**Calculated volume per atom, formation energy and maximum atomic spin moment of crystals of space group P-4m2**

The volume per atom, formation energy and maximum atomic spin moment of 10 crystals of space group P-4m2 were calculated with PBE+U in VASP 6.6.1 and are tabulated below.

| crystal | volume per atom (Å³) | formation energy (eV/atom) | max. spin moment of an atom (μB) |
|---|---|---|---|
| CsRb3V2F12 | 19.6 | -3.180 | 0.98 |
| CsK3V2F12 | 18.1 | -3.166 | 0.98 |
| CsNa3V2F12 | 16.0 | -3.039 | 0.98 |
| CsNa3Mn2F12 | 15.6 | -2.785 | 2.97 |
| Li4TiV3O10 | 11.4 | -2.636 | 1.05 |
| Li3V8ZnO16 | 10.8 | -2.450 | 1.65 |
| Be3Fe8CoO16 | 9.9 | -1.876 | 4.28 |
| ZnCr3Fe8O16 | 11.3 | -1.727 | 4.27 |
| Fe9Co3O16 | 11.1 | -1.640 | 4.28 |
| CoNi11O16 | 10.1 | -1.073 | 3.01 |

Maximum atomic spin moment and formation energy tend to rise together, a larger maximum atomic spin moment mostly going with a higher formation energy. The tendency does not hold for Be3Fe8CoO16 and CoNi11O16: the maximum atomic spin moment of Be3Fe8CoO16 is larger (4.28 μB against 3.01 μB), while its formation energy is lower (-1.876 eV/atom against -1.073 eV/atom).